## Calculated maximum atomic spin moment and maximum gap near the Fermi level of point defects in crystals that contain sodium

The 8 point defects in crystals that contain sodium in the table were treated with PBE in VASP 6.6.1, and their maximum atomic spin moment and maximum gap near the Fermi level are given as calculated. Structural relaxation preceded these calculations and used PBEsol.

```
crystal,crystal structure,defect,max. spin moment of an atom (μB),max. gap near the Fermi level (eV)
Na6ICl5,Cmmm,"Na vacancy (site 1 of 4), cell of 23 atoms",0.210,4.5
NaLiTaNbO6,R3,"Nb-on-Na antisite, cell of 40 atoms",1.096,3.0
K2Na3F5,R-3m,"H interstitial, cell of 31 atoms",0.362,2.7
Na3VO4,I-42m,"Mo-doped, cell of 32 atoms",0.594,3.3
NaLi2H3,P-3m1,"Ca-doped, cell of 54 atoms",0.207,3.5
NaLiNb2O6,R3,"Cl-doped, cell of 40 atoms",0.373,3.0
BaNa4S2I2,P4/mmm,12.5% Te,0.204,2.1
Na3BiO4,Cmmm,"6.25% N, −0.8% biaxial strain in the (001) plane",0.531,0.7
```

Between the maximum gap near the Fermi level and the maximum atomic spin moment of these crystals there is no clear connection. The smallest maximum gap near the Fermi level, 0.7 eV, belongs to Na3BiO4 with 6.25% N, and the largest, 4.5 eV, to the Na vacancy in Na6ICl5.